## Crystals with the zinc-blende structure and their calculated estimated Vickers hardness and elastic constant C44

The following table covers 13 crystals with the zinc-blende structure. Their estimated Vickers hardness and elastic constant C44 are not measured values but results of SevenNet-l3i5 calculations that I carried out with SevenNet.

| crystal | estimated Vickers hardness (GPa) | C44 (GPa) |
|---|---|---|
| SiC | 18.85 | 176.0 |
| SnC | 9.97 | 92.8 |
| BP | 8.24 | 68.6 |
| AlP | 6.27 | 57.2 |
| SiGe | 6.02 | 45.5 |
| GaP | 5.79 | 49.1 |
| InP | 5.68 | 42.4 |
| AlAs | 4.71 | 40.6 |
| GaAs | 4.42 | 36.4 |
| InAs | 3.22 | 25.6 |
| GaSb | 2.56 | 20.8 |
| AlSb | 2.46 | 20.2 |
| GeSn | 2.35 | 16.6 |

Among these crystals, the estimated Vickers hardness reaches its maximum of 18.85 GPa for SiC and its minimum of 2.35 GPa for GeSn. Where one crystal has a higher elastic constant C44 than another, its estimated Vickers hardness is in most cases higher too. The tendency does not hold for GaP and SiGe. The elastic constant C44 is 49.1 GPa for GaP and 45.5 GPa for SiGe, so it is higher for GaP, whereas the estimated Vickers hardness of GaP (5.79 GPa) is lower than that of SiGe (6.02 GPa). Each step down the group in GaP 5.79 GPa, GaAs 4.42 GPa, GaSb 2.56 GPa brings a decrease in estimated Vickers hardness.